**Computed band gaps across crystals that contain selenium**

Set: 16 crystals that contain selenium. Quantities: band gaps. Source: RPBE+D3 calculations in GPAW. Structures come from an earlier relaxation with PBE+D3(BJ). The mean atomic mass is not a calculated result. It follows from the formula.

```
crystal               mean atomic mass (u)  band gap (eV)
Ga8SeS7 (P3m1)                        53.8           1.55
Al8Se5S3 (P3m1)                       44.2           1.33
Ga3InSeS3 (P3m1)                      62.4           1.24
Ga8Se5S3 (P3m1)                       65.6           1.16
Ga9In3TeSe2S9 (P31m)                  64.4           1.11
Ga3InSe4 (P3m1)                       80.0           0.75
GaInSe2 (C2/m)                        85.6           0.74
Ga4In4Se5S3 (P3m1)                    76.8           0.69
SnSeS (P3m1)                          76.6           0.67
In2SeS (P3m1)                         85.2           0.62
In8Se5S3 (P3m1)                       88.1           0.56
Zn2Ge2Te3Se3 (Cm)                     89.6           0.00
Ga2Ag2TeSe3 (P3m1)                    90.0           0.00
GeSe2 (CdI2 type)                     76.9           0.00
Zn2Si2Te3Se3 (Cm)                     80.7           0.00
In2Sb2Te5Se (Cm)                     119.0           0.00
```

Al8Se5S3 1.33 eV, Ga8Se5S3 1.16 eV, In8Se5S3 0.56 eV. Here one element moves down its group, and the band gap falls each time. A higher mean atomic mass usually goes with a smaller band gap in this table. The trend fails for GaInSe2 against GeSe2. Mean atomic mass: 85.6 u and 76.9 u. Band gap: 0.74 eV and 0.00 eV. The band gap of GaInSe2 is larger despite the higher mean atomic mass. The same break in the trend appears for Ga3InSe4 and SnSeS. The mean atomic mass of Ga3InSe4 (80.0 u) is higher than that of SnSeS (76.6 u). Even so, the band gap of Ga3InSe4 (0.75 eV) is larger than that of SnSeS (0.67 eV). The mean atomic mass hardly separates Ga3InSe4 (80.0 u) from Zn2Si2Te3Se3 (80.7 u). The band gap does, at 0.75 eV and 0.00 eV.